Listed below are 15 crystals with the Heusler structure. Their bulk modulus, product of resistivity and mean free path and volume per atom were calculated in VASP with PBEsol.

| crystal | bulk modulus (GPa) | resistivity × mean free path (×10⁻¹⁶ Ω m²) | volume per atom (Å³) |
|---|---|---|---|
| BeAlCo2 | 199.84 | 9.13 | 10.0 |
| TiFeCo2 | 194.96 | 8.50 | 11.7 |
| LiGa2Ru | 131.65 | 8.57 | 13.4 |
| LiAl2Ir | 145.74 | 8.41 | 13.5 |
| TiAlRu2 | 228.53 | 8.03 | 13.7 |
| NbAlRu2 | 251.14 | 81.50 | 14.3 |
| LuInCu2 | 104.25 | 13.16 | 16.8 |
| LiIn2Pt | 99.37 | 11.67 | 17.3 |
| LiIn2Pd | 82.32 | 12.09 | 17.3 |
| Mg2AgAu | 84.50 | 9.49 | 17.4 |
| LiAg2Sn | 74.97 | 11.88 | 17.5 |
| MgInAg2 | 83.53 | 11.91 | 18.3 |
| Li2MgTl | 30.48 | 11.25 | 18.5 |
| LiRuPb2 | 90.11 | 13.89 | 18.8 |
| Li2MgPb | 32.60 | 17.78 | 19.0 |

NbAlRu2 tops the table in bulk modulus with 251.14 GPa, and Li2MgTl comes last with 30.48 GPa. Bulk modulus tends to fall as volume per atom rises in this table. An exception is NbAlRu2: its volume per atom is larger than that of TiFeCo2 (14.3 Å³ against 11.7 Å³), yet its bulk modulus is higher (251.14 GPa against 194.96 GPa). LiRuPb2 and LiIn2Pd are a further exception: LiRuPb2 has the larger volume per atom (18.8 Å³ against 17.3 Å³), yet its bulk modulus is higher (90.11 GPa against 82.32 GPa). For the 4 crystals that contain aluminium, the mean bulk modulus is 206.31 GPa, compared with 91.70 GPa for the rest.